The Fermi velocity and maximum atomic spin moment of 12 crystals of three elements are collected here. Each value is the result of a calculation with r2SCAN in the unnamed plane-wave code. The crystal structures were relaxed beforehand with PBEsol.

<table>
<tr><th>crystal</th><th>structure</th><th>mean Fermi velocity (×10⁵ m/s)</th><th>max. spin moment of an atom (μB)</th></tr>
<tr><td>NiCu2Pt</td><td>Cm</td><td>3.211</td><td>0.6</td></tr>
<tr><td>MgCuO2</td><td>R-3m</td><td>1.162</td><td>0.7</td></tr>
<tr><td>Al2CoCu</td><td>P4/mmm</td><td>7.604</td><td>0.7</td></tr>
<tr><td>CoNiRu2</td><td>Pmmm</td><td>3.877</td><td>1.5</td></tr>
<tr><td>Ta2CoRu</td><td>P4/mmm</td><td>3.828</td><td>1.7</td></tr>
<tr><td>CoNi2Rh</td><td>C2/m</td><td>3.476</td><td>2.0</td></tr>
<tr><td>CoRhIr2</td><td>C2/m</td><td>4.294</td><td>2.0</td></tr>
<tr><td>CoCu2Ag</td><td>P3m1</td><td>5.737</td><td>2.0</td></tr>
<tr><td>CoCuPt2</td><td>Pmmm</td><td>5.069</td><td>2.2</td></tr>
<tr><td>ErNbMo2</td><td>P2/m</td><td>4.380</td><td>3.0</td></tr>
<tr><td>Fe2NiRu</td><td>P4/mmm</td><td>2.144</td><td>3.0</td></tr>
<tr><td>FeNiAu2</td><td>P4/mmm</td><td>3.063</td><td>3.3</td></tr>
</table>

No clear trend links the maximum atomic spin moments to the Fermi velocities in these data.